In this section we compare 10 crystals of space group Pm. With AM05 in VASP 6.6.1, we calculate their mean nearest-neighbour distance, density and formation energy, which the table lists. The column for mean atomic mass needs no calculation, since the formula alone determines it. Calculations of this kind do not show whether all of these crystals can be made, and some of them exist only on paper.

| crystal | mean atomic mass (u) | mean nearest-neighbour distance (Å) | density (g/cm³) | formation energy (eV/atom) |
|---|---|---|---|---|
| SiGe5P8 | 45.64 | 2.314 | 3.366 | 0.21 |
| Ge4Te2SeS | 82.09 | 2.660 | 5.628 | -0.12 |
| CdHg5Te6 | 156.75 | 2.829 | 7.433 | -0.22 |
| VCrB7C | 19.06 | 1.789 | 4.377 | -0.25 |
| Ni3PtSi4 | 60.44 | 2.298 | 8.015 | -0.65 |
| PdPt3Si3Ge | 106.07 | 2.430 | 11.718 | -0.67 |
| Al4Ni3Pt | 59.89 | 2.428 | 7.889 | -0.68 |
| Ta2WCN2 | 97.63 | 2.069 | 14.599 | -0.69 |
| NiPdPt4Si3 | 114.41 | 2.391 | 13.965 | -0.72 |
| NiPtIr2Si4 | 93.82 | 2.373 | 11.343 | -0.74 |

Most crystals follow one pattern here: the higher the density, the lower the formation energy. The trend breaks for Ta2WCN2 and NiPtIr2Si4. Although the density of Ta2WCN2 is higher (14.599 g/cm³, compared with 11.343 g/cm³ for NiPtIr2Si4), the formation energy of Ta2WCN2 is higher (-0.69 eV/atom, compared with -0.74 eV/atom). Of all the crystals here, Ta2WCN2 shows the highest density, at 14.599 g/cm³, while SiGe5P8 shows the lowest density, at 3.366 g/cm³. Taking the 5 crystals that contain platinum as one group, we obtain a mean density of 10.586 g/cm³. The other crystals give 7.081 g/cm³.